For 8 point defects in crystals that contain arsenic, the gap between filled and empty levels, maximum shift of a host atom, outward shift of the neighbours and defect formation energy were computed at the r2SCAN+D4 level in the unnamed code and are listed here.

```json
[
  {"crystal": "Ga4In3As2P5", "crystal structure": "Cm", "defect": "As-on-Ga antisite (site 2 of 4), cell of 28 atoms", "gap between filled and empty levels (eV)": 0.4, "max. shift of a host atom (Å)": 0.19, "mean outward shift of neighbours (Å)": 0.123, "defect formation energy (eV)": 2.5},
  {"crystal": "NaLiAsPN4", "crystal structure": "I-4", "defect": "P-on-Li antisite, cell of 32 atoms", "gap between filled and empty levels (eV)": 2.0, "max. shift of a host atom (Å)": 0.39, "mean outward shift of neighbours (Å)": 0.109, "defect formation energy (eV)": 5.8},
  {"crystal": "In4AsPO10", "crystal structure": "P1", "defect": "In vacancy (site 4 of 4), cell of 31 atoms", "gap between filled and empty levels (eV)": 0.2, "max. shift of a host atom (Å)": 0.89, "mean outward shift of neighbours (Å)": 0.098, "defect formation energy (eV)": 5.6},
  {"crystal": "Al2GaAs2P", "crystal structure": "P3m1", "defect": "P-on-Ga antisite, cell of 24 atoms", "gap between filled and empty levels (eV)": 0.0, "max. shift of a host atom (Å)": 0.07, "mean outward shift of neighbours (Å)": 0.057, "defect formation energy (eV)": 2.8},
  {"crystal": "Cu2AgAsS4", "crystal structure": "I-42m", "defect": "S-on-As antisite, cell of 40 atoms", "gap between filled and empty levels (eV)": 0.1, "max. shift of a host atom (Å)": 0.11, "mean outward shift of neighbours (Å)": 0.039, "defect formation energy (eV)": 2.2},
  {"crystal": "Ca2AsH", "crystal structure": "P4/mmm", "defect": "H vacancy, cell of 31 atoms", "gap between filled and empty levels (eV)": 0.0, "max. shift of a host atom (Å)": 0.03, "mean outward shift of neighbours (Å)": 0.035, "defect formation energy (eV)": 1.5},
  {"crystal": "Ga4SbAsP2", "crystal structure": "I-4", "defect": "Ga-on-As antisite, cell of 40 atoms", "gap between filled and empty levels (eV)": 0.0, "max. shift of a host atom (Å)": 0.16, "mean outward shift of neighbours (Å)": -0.011, "defect formation energy (eV)": 2.2},
  {"crystal": "RbAsF6", "crystal structure": "R-3", "defect": "F vacancy, cell of 23 atoms", "gap between filled and empty levels (eV)": 1.6, "max. shift of a host atom (Å)": 0.19, "mean outward shift of neighbours (Å)": -0.052, "defect formation energy (eV)": 4.3}
]
```

On the whole, the gap between filled and empty levels tended to be larger where the maximum shift of a host atom was larger. An exception to this was found in the In vacancy in In4AsPO10 compared with the F vacancy in RbAsF6: 0.89 Å against 0.19 Å for the maximum shift of a host atom, which is larger for the In vacancy in In4AsPO10, but 0.2 eV against 1.6 eV for the gap between filled and empty levels, which is smaller for the In vacancy in In4AsPO10.

The defects were neutral, and their energies are for atoms exchanged with the pure elements.